# Mean nearest-neighbour distance and density for a set of crystals that contain silver

The table below gives the mean nearest-neighbour distance and density of 13 crystals that contain silver, calculated with LAK in VASP.

| crystal | structure | mean nearest-neighbour distance (Å) | density (g/cm³) |
|---|---|---|---|
| AgBiF4 | Pmn2_1 | 2.367 | 7.4 |
| Ba2AgSbO6 | I4/m | 2.171 | 6.6 |
| LiCuAg | Imma | 2.718 | 5.6 |
| Nb12AlAgPt2 | P2/m | 2.698 | 9.2 |
| Li2AlAg | F-43m | 2.748 | 3.9 |
| BaSrAgSbO6 | I-4 | 2.149 | 6.3 |
| Ag3BrCl2 | P-6m2 | 2.873 | 5.4 |
| MgAgN | half-Heusler | 2.401 | 5.7 |
| Ag3SbO4 | P-43n | 2.099 | 6.5 |
| Ta12AlAgPt2 | P2/m | 2.678 | 15.5 |
| AgMo | Cmmm | 2.694 | 9.7 |
| AlAgPt2Mo12 | P2/m | 2.556 | 10.8 |
| AgW | CsCl type | 2.807 | 14.2 |

There is no evident connection between the mean nearest-neighbour distance and the density among these crystals. Calculations of this kind do not show whether all of these crystals can actually be made, and some of them exist only on paper.